This page collects 14 films that contain germanium together with their electron affinity, band gap and ionisation energy, which we calculated with PBEsol using GPAW 26.7.0.

| crystal | crystal structure | film | electron affinity (eV) | band gap (eV) | ionisation energy (eV) |
|---|---|---|---|---|---|
| Ge3SnTe2Se2(010) | Cm | 10.3 Å | 4.155 | 0.495 | 4.649 |
| Ge2BiSbTe5(010) | Cm | 12.1 Å | 4.104 | 0.501 | 4.595 |
| SiGe(001) | C2/m | 20.1 Å, H-capped | 3.890 | 0.668 | 4.558 |
| HfGeO4(100) | Cmmm | 9.8 Å | 6.994 | 0.705 | 7.699 |
| SiGe2Sn(110) | I-42d | 10.3 Å, H-capped | 3.594 | 0.866 | 4.460 |
| ZrSiGe2O8(100) | Cmmm | 9.3 Å | 5.969 | 0.958 | 6.927 |
| Ge2Sn(001) | C2/m | 5.4 Å, H-capped | 3.771 | 1.034 | 4.806 |
| Si2Ge3Sn(11-20) | P3m1 | 4.1 Å, H-capped | 3.012 | 1.949 | 4.961 |
| GeO2(110) | I-42d | 7.2 Å | 5.930 | 2.197 | 8.127 |
| Zn2GeSn2O8(100) | C2/m | 5.2 Å | 4.908 | 2.276 | 7.184 |
| MgGeO3(001) | C2/m | 12.5 Å | 3.882 | 2.554 | 6.436 |
| ZrGeO4(100) | C2/m | 5.6 Å | 3.060 | 3.483 | 6.543 |
| TiGeO4(100) | Imm2 | 7.4 Å | 4.359 | 3.574 | 7.933 |
| SiGeO4(100) | P2_1 | 4.3 Å | 4.328 | 4.048 | 8.377 |

SiGeO4(100) shows the largest band gap in this set, 4.048 eV, and Ge3SnTe2Se2(010) the smallest, 0.495 eV. Crystals with a larger band gap mostly have a higher ionisation energy as well, although the trend is not strict.

One exception to this is Si2Ge3Sn(11-20), which has a larger band gap than HfGeO4(100) (1.949 eV against 0.705 eV), yet its ionisation energy of 4.961 eV is lower than the 7.699 eV of HfGeO4(100). Taken as a group, the 8 crystals that contain oxygen have a mean band gap of 2.474 eV, the others one of 0.919 eV.